## Calculated minimum optical phonon frequency, maximum zone-centre phonon frequency without LO shift and mean nearest-neighbour distance of crystals of space group P2/m

What follows is a table of 6 crystals of space group P2/m together with their minimum optical phonon frequency, maximum zone-centre phonon frequency without LO shift and mean nearest-neighbour distance, each value calculated with PBEsol in GPAW.

```json
[
  {"crystal": "YAl2InN4", "min. optical phonon at Γ (cm⁻¹)": 121, "max. phonon at Γ, no LO shift (cm⁻¹)": 643.6, "mean nearest-neighbour distance (Å)": 2.138},
  {"crystal": "LuScIn2N4", "min. optical phonon at Γ (cm⁻¹)": 101, "max. phonon at Γ, no LO shift (cm⁻¹)": 595.1, "mean nearest-neighbour distance (Å)": 2.288},
  {"crystal": "Y2ScInN4", "min. optical phonon at Γ (cm⁻¹)": 104, "max. phonon at Γ, no LO shift (cm⁻¹)": 574.8, "mean nearest-neighbour distance (Å)": 2.325},
  {"crystal": "Si5Ge", "min. optical phonon at Γ (cm⁻¹)": 75, "max. phonon at Γ, no LO shift (cm⁻¹)": 502.8, "mean nearest-neighbour distance (Å)": 2.361},
  {"crystal": "ReW3", "min. optical phonon at Γ (cm⁻¹)": 109, "max. phonon at Γ, no LO shift (cm⁻¹)": 217.1, "mean nearest-neighbour distance (Å)": 2.707},
  {"crystal": "GeBiTe2", "min. optical phonon at Γ (cm⁻¹)": -92, "max. phonon at Γ, no LO shift (cm⁻¹)": 119.7, "mean nearest-neighbour distance (Å)": 3.090}
]
```

Sorting the crystals by mean nearest-neighbour distance gives exactly the reverse of the order obtained by sorting them by maximum zone-centre phonon frequency without LO shift, with no exception. The largest mean nearest-neighbour distance in this set belongs to GeBiTe2 (3.090 Å), and the smallest mean nearest-neighbour distance belongs to YAl2InN4 (2.138 Å). The phonon frequencies are tabulated with imaginary values shown as negative, and a structure with any such value is not stable in the form that was calculated.